Product of resistivity and mean free path and Drude plasma energy of 11 elemental crystals, from PBEsol calculations in FLEUR. Before these calculations, all structures were relaxed with r2SCAN.

```
crystal,structure,resistivity × mean free path (×10⁻¹⁶ Ω m²),Drude plasma energy (eV)
Pd,R-3m,4.7,6.0
Pd,fcc,4.2,7.3
Pt,hcp,4.0,8.2
Rh,hcp,3.7,8.3
Pt,fcc,3.5,8.8
Ag,fcc,8.5,9.1
Ir,hcp,3.9,9.3
Rh,fcc,3.3,10.1
Al,fcc,5.0,12.4
Al,hcp,4.7,12.8
Al,bcc,4.5,13.6
```

Of all entries, Ag has the largest product of resistivity and mean free path and Rh (fcc) the smallest product of resistivity and mean free path, with 8.5 ×10⁻¹⁶ Ω m² and 3.3 ×10⁻¹⁶ Ω m². Product of resistivity and mean free path and Drude plasma energy show no clear relation in this table.